## Lattice parameter b, formation energy and mean nearest-neighbour distance across crystals of space group C2

This table brings together 6 crystals of space group C2 and reports their lattice parameter b, formation energy and mean nearest-neighbour distance, which we compute with BEEF-vdW in VASP. The mean atomic mass does not come from the calculations but follows directly from the formula.

\begin{tabular}{lrrrr}
\hline
crystal & mean atomic mass (u) & b (Å) & formation energy (eV/atom) & mean nearest-neighbour distance (Å) \\
\hline
Ni4WMo3Se16 & 82 & 14.168 & -0.19 & 2.4600 \\
Ni4WMo3S16 & 51 & 13.375 & -0.34 & 2.3185 \\
Ga2CuAgTe2Se2 & 91 & 11.858 & -0.35 & 2.5610 \\
Hg2GeSnAs2P2 & 101 & 11.745 & 0.10 & 2.5012 \\
Ni4WMo3O16 & 40 & 11.517 & -1.62 & 1.8831 \\
LaYSi2O7 & 36 & 9.264 & -3.29 & 1.7678 \\
\hline
\end{tabular}

Crystals with a higher formation energy tend to have a larger lattice parameter b as well. Hg2GeSnAs2P2 and Ni4WMo3S16 run against this trend: Hg2GeSnAs2P2 has the higher formation energy (0.10 eV/atom against -0.34 eV/atom), yet its lattice parameter b is smaller, 11.745 Å against 13.375 Å. Replacing one element by the next in its group raises the lattice parameter b each time: Ni4WMo3O16 11.517 Å, Ni4WMo3S16 13.375 Å, Ni4WMo3Se16 14.168 Å.